# Crystals of space group I4/mmm and their minimum optical phonon frequencies

We calculated the minimum optical phonon frequencies of 12 crystals of space group I4/mmm with PET-OMAD-S, using UPET 0.3.1, and the results are collected in the table. The mean atomic mass in the table is taken from the formula rather than from the calculations.

| crystal | min. optical phonon at Γ (cm⁻¹) | mean atomic mass (u) |
|---|---|---|
| Ta3Pt4 | 70.64 | 189.0 |
| Nb3Pt4 | 65.46 | 151.3 |
| V3Pt4 | 65.55 | 133.3 |
| LiAu2As2 | -57.79 | 110.1 |
| HfPd2Si2 | 100.05 | 89.5 |
| Zr2Hf5C7 | 62.69 | 82.8 |
| Ga5Te3S2 | -73.28 | 79.6 |
| SrRu2P2 | 100.54 | 70.3 |
| Sc2GaC2 | 137.57 | 36.7 |
| Al4Cu | 80.33 | 34.3 |
| KCu2BN2 | -107.44 | 34.2 |
| Ca2HgH6 | -396.63 | 31.9 |

No crystal in the table exceeds Sc2GaC2 in minimum optical phonon frequency, which reaches 137.57 cm⁻¹ there, and none falls below Ca2HgH6, at -396.63 cm⁻¹. Knowing the minimum optical phonon frequency of a crystal in this table tells us little about its mean atomic mass. If we change only one element and move it down its group, the minimum optical phonon frequency does not change in one direction: V3Pt4 65.55 cm⁻¹, Nb3Pt4 65.46 cm⁻¹, Ta3Pt4 70.64 cm⁻¹.

If we look down the frequency column and find a negative number, we should take it as an imaginary frequency. That is the sign that the structure would not remain stable in this arrangement.